### Calculation of work function, density of states near the Fermi level and surface energy for films that contain copper

For 7 films that contain copper, the work function, density of states near the Fermi level and surface energy were calculated with CP2K 2026.2 at the PBE level. The results are given in the table.

```
crystal         crystal structure   film  work function (eV)  DOS within 0.2 eV of the Fermi level (states/eV per atom)  surface energy (J/m²)
CuS2(100)                    Pnnm  7.1 Å                 5.1                                                      0.625                  0.451
CdCu2Sn(11-20)              P-6m2  6.3 Å                 4.3                                                      0.526                  0.751
Cu2Pd5(100)                  C2/m  5.5 Å                 4.9                                                      1.500                  1.543
Al3NiCuIr(110)               P4mm  8.4 Å                 4.8                                                      0.397                  1.459
CaCu2Si2(100)              I4/mmm  6.1 Å                 4.2                                                      0.342                  1.207
Al4Cu3(100)                  C2/m  4.3 Å                 4.5                                                      0.358                  1.036
Cu2PdPt(010)                 C2/m  8.2 Å                 4.7                                                      0.799                  1.757
```

Among the crystals listed, the density of states near the Fermi level is highest for Cu2Pd5(100), at 1.500 states/eV per atom, and lowest for CaCu2Si2(100), at 0.342 states/eV per atom. The density of states near the Fermi level and the work function are found to rise together in most cases. A departure from this tendency is seen for CdCu2Sn(11-20) and Al3NiCuIr(110). Although the density of states near the Fermi level of CdCu2Sn(11-20) (0.526 states/eV per atom) is higher than that of Al3NiCuIr(110) (0.397 states/eV per atom), its work function is smaller, at 4.3 eV against 4.8 eV.